## Comparing crystals of space group P6_3/mmc that contain oxygen by formation energy and density

For 13 crystals of space group P6_3/mmc that contain oxygen, the table gives the formation energy and density as calculated with SevenNet-0. The calculations were run in SevenNet. Unlike the other columns, the mean atomic mass needs no calculation, since it is fixed by the formula alone.

| crystal | formation energy (eV/atom) | density (g/cm³) | mean atomic mass (u) |
|---|---|---|---|
| GeO2 | -1.54 | 2.725 | 35 |
| LiAlO2 | -2.55 | 2.728 | 16 |
| ScInO3 | -2.55 | 5.214 | 42 |
| ScAlCd4O7 | -1.83 | 5.630 | 49 |
| ScInCd2O5 | -1.81 | 5.755 | 52 |
| BaGeO3 | -2.21 | 5.773 | 52 |
| YInCd2O5 | -1.89 | 5.962 | 57 |
| GaCuO2 | -1.36 | 6.050 | 41 |
| LaAuO2 | -2.23 | 7.742 | 92 |
| LuInO3 | -2.61 | 7.971 | 68 |
| LuGaO3 | -2.82 | 8.018 | 59 |
| InAuO2 | -1.02 | 9.262 | 86 |
| TlAuO2 | -0.48 | 10.445 | 108 |

The density ranges from 2.725 g/cm³ for GeO2 to 10.445 g/cm³ for TlAuO2. As a general tendency, the density and the mean atomic mass rise together: crystals whose density is higher usually have a higher mean atomic mass. One exception is GaCuO2 compared with ScInCd2O5: its density is higher, 6.050 g/cm³ against 5.755 g/cm³, but its mean atomic mass of 41 u is lower than the 52 u of ScInCd2O5. Although the atoms of ScInCd2O5 are heavier, it is the less dense of the two, because they take up more room: the volume per atom is 14.894 Å³ against 11.340 Å³ for GaCuO2. Density is the mean atomic mass divided by the volume per atom, so this larger volume accounts for the result. Likewise, LuGaO3 has a higher density than LaAuO2 (8.018 g/cm³ and 7.742 g/cm³), while its mean atomic mass is lower than that of LaAuO2 (59 u and 92 u). Comparing LaAuO2 with LuGaO3, the heavier atoms alone would suggest a higher density for LaAuO2. Its atoms, however, take up more room, at 19.727 Å³ per atom compared with 12.123 Å³. As density equals mean atomic mass over volume per atom, this makes LaAuO2 the less dense crystal. If only the 3 crystals that contain gold are considered, the mean density is 9.150 g/cm³. The remaining crystals give a mean of 5.583 g/cm³.